Films with (001) faces: density of states near the Fermi level, work function and mean nearest-neighbour distance

The table below lists the density of states near the Fermi level, work function and mean nearest-neighbour distance of 12 films with (001) faces, all calculated with PBEsol in VASP.

| crystal | crystal structure | film | DOS within 0.2 eV of the Fermi level (states/eV per atom) | work function (eV) | mean nearest-neighbour distance (Å) |
|---|---|---|---|---|---|
| IrO2(001) | – | 10 Å, Ir at the surface | 0.68 | 5.1 | 1.9264 |
| Hf3C2N(001) | – | 14 Å, C at the surface | 0.16 | 3.3 | 2.2173 |
| Ti2AlCu(001) | P2_1/m | 22.5 Å | 1.04 | 4.3 | 2.6166 |
| MnFe2(001) | Fmmm | 6.0 Å | 1.39 | 5.0 | 2.3715 |
| Ni3Sb4(001) | C2/m | 15.7 Å | 0.54 | 4.5 | 2.5408 |
| CoSb2(001) | P2_1/c | 5.8 Å | 0.62 | 4.3 | 2.4267 |
| NbC(001) | – | 11 Å, Nb at the surface | 0.37 | 3.8 | 2.1781 |
| Co(001) | fcc | 8.8 Å | 1.18 | 4.8 | 2.4147 |
| ZrTa2C3(001) | I4/mmm | 20.3 Å | 0.34 | 3.7 | 2.1997 |
| Ni2CuRu2(001) | C2/m | 16.1 Å | 1.39 | 5.1 | 2.4748 |
| Al4Co3(001) | C2/m | 4.5 Å | 1.06 | 4.3 | 2.3555 |
| Ni3Sn4(001) | C2/m | 15.0 Å | 0.56 | 4.4 | 2.5476 |

As a general trend, a crystal with a larger work function tends to have a higher density of states near the Fermi level too. The trend does not hold for Ni3Sb4(001) and Ti2AlCu(001). Although the work function of Ni3Sb4(001) is larger (4.5 eV against 4.3 eV), its density of states near the Fermi level of 0.54 states/eV per atom is lower than the 1.04 states/eV per atom of Ti2AlCu(001). The tendency fails too for IrO2(001) relative to Co(001). The work function of IrO2(001) is larger (5.1 eV and 4.8 eV respectively), but its density of states near the Fermi level is lower (0.68 states/eV per atom and 1.18 states/eV per atom respectively). Of the crystals in the table, 3 contain carbon. Their work function averages 3.6 eV, against 4.6 eV for the others.